Listed are 11 crystals of two elements. For each, Young's modulus and density were calculated with PET-MAD-S 1.6, using UPET 0.3.1.

| crystal | structure | Young's modulus (GPa) | density (g/cm³) |
|---|---|---|---|
| TaW3 | Fm-3m | 276 | 18.574 |
| Ta2N | P-31m | 295 | 15.591 |
| MoN | NiAs type | 341 | 9.099 |
| Cu3Ge | Cu3Au type | 106 | 8.821 |
| PdSi | P2_13 | 60 | 7.892 |
| NaPd2 | P6_3/mmc | 94 | 7.355 |
| MgPd | R-3m | 65 | 6.651 |
| GeSn | P-3m1 | 56 | 5.392 |
| SiSn7 | P-43m | 52 | 5.350 |
| Mg5Cd3 | Pmm2 | 59 | 4.443 |
| Mg5Cd | P-62m | 53 | 2.960 |

Among the crystals listed, Young's modulus is highest for MoN and lowest for SiSn7, with 341 GPa and 52 GPa respectively. Crystals with a higher Young's modulus tend to have a higher density. The tendency does not hold for MoN compared with TaW3. Although MoN has the higher Young's modulus (341 GPa, against 276 GPa for TaW3), its density of 9.099 g/cm³ is lower than the 18.574 g/cm³ of TaW3. Mean Young's modulus: 59 GPa for the 3 crystals that contain magnesium, 160 GPa for the rest.